## Mean nearest-neighbour distance and effective hole mass of crystals that contain zinc

Below are 12 crystals that contain zinc with their mean nearest-neighbour distance and effective hole mass. Each value was calculated in SIESTA with PBEsol.

\begin{tabular}{lrr}
\hline
crystal & mean nearest-neighbour distance (Å) & hole mass (mₑ) \\
\hline
MgZn4O5 (R3m) & 1.97 & 0.6 \\
MgZn2CdO4 (Pm) & 1.99 & 0.6 \\
Zn4TeSe3 (Cm) & 2.46 & 0.3 \\
ZnCd3Te2Se2 (Pm) & 2.61 & 0.2 \\
CaZn2As2 (P-3m1) & 2.61 & 0.1 \\
Zn2CdHg2S5 (Imm2) & 2.41 & 0.2 \\
ZnTe (P6\_422) & 2.69 & 0.3 \\
ScZnAlO4 (Imma) & 1.96 & 0.9 \\
ZnCd3SeS3 (R3m) & 2.41 & 0.3 \\
Mg3ZnCd2O6 (P1) & 2.00 & 0.8 \\
MgZnCdSe3 (P3m1) & 2.53 & 0.3 \\
ZnCd3Te3Se (R3m) & 2.60 & 0.2 \\
\hline
\end{tabular}

ZnTe has the largest mean nearest-neighbour distance in the table, 2.69 Å. ScZnAlO4 has the smallest mean nearest-neighbour distance, 1.96 Å. In most cases, the effective hole mass is smaller where the mean nearest-neighbour distance is larger. This is a tendency, not a rule. Compare ZnTe and Zn2CdHg2S5. ZnTe has the larger mean nearest-neighbour distance, 2.69 Å against 2.41 Å. But its effective hole mass is larger, 0.3 mₑ against 0.2 mₑ.